## Table of crystals of space group Amm2 that contain oxygen with band gap, formation energy and maximum atomic spin moment

The table lists band gap, formation energy and maximum atomic spin moment for 8 crystals of space group Amm2 that contain oxygen. I calculated all values with r2SCAN in VASP.

```
crystal    band gap (eV)  formation energy (eV/atom)  max. spin moment of an atom (μB)
Mn2SeSO8            1.77                     −1.4965                              4.58
La2TiFeO6           1.17                     −3.0260                              3.59
MgCo3O4             0.79                     −1.5459                              2.64
KHf2TiO6            0.66                     −3.2106                              0.90
TiFeBi2O6           0.36                     −1.8911                              3.59
Zr2HfVO8            0.28                     −3.4218                              1.03
IrWO5               0.00                     −1.4969                              0.00
InCuSn2O6           0.00                     −1.2374                              0.09
```

The band gap and the maximum atomic spin moment tend to rise together in this table. One exception: MgCo3O4 has a larger band gap than TiFeBi2O6, 0.79 eV against 0.36 eV, but its maximum atomic spin moment is smaller, 2.64 μB against 3.59 μB.